Data for crystals that contain lithium: calculated volume per atom and density of states near the Fermi level

We calculated the volume per atom and density of states near the Fermi level of 10 crystals that contain lithium with PBEsol. The calculations were run in the unnamed code, and the results are collected in the table below.

<table>
<tr><th>crystal</th><th>structure</th><th>volume per atom (Å³)</th><th>DOS within 0.2 eV of the Fermi level (states/eV per atom)</th></tr>
<tr><td>LiOsSi2O6</td><td>Fm-3m</td><td>10.69</td><td>0.28</td></tr>
<tr><td>Li2Ga</td><td>Cmcm</td><td>14.96</td><td>0.24</td></tr>
<tr><td>LiDy4MnCd2</td><td>R-3m</td><td>24.38</td><td>3.98</td></tr>
<tr><td>Li2Mg4CoAu</td><td>R-3m</td><td>16.35</td><td>0.53</td></tr>
<tr><td>LiBiS3</td><td>R-3c</td><td>21.63</td><td>0.73</td></tr>
<tr><td>LiSc</td><td>P4/mmm</td><td>22.07</td><td>1.30</td></tr>
<tr><td>LiFeP</td><td>P4/nmm</td><td>12.90</td><td>0.52</td></tr>
<tr><td>LiAl2Ni</td><td>Heusler</td><td>12.39</td><td>0.25</td></tr>
<tr><td>LiZnGe</td><td>P6_3mc</td><td>15.82</td><td>0.31</td></tr>
<tr><td>LiGa3</td><td>Cu3Au type</td><td>15.90</td><td>0.34</td></tr>
</table>

Broadly, the volume per atom follows the density of states near the Fermi level: a higher density of states near the Fermi level mostly goes with a larger volume per atom. LiOsSi2O6 and Li2Ga show an exception. The density of states near the Fermi level is higher for LiOsSi2O6 (0.28 states/eV per atom, against 0.24 states/eV per atom for Li2Ga), yet the volume per atom of LiOsSi2O6 is smaller: 10.69 Å³ against 14.96 Å³. Calculations of this kind do not show whether all of these crystals can be made. Some of them exist only on paper.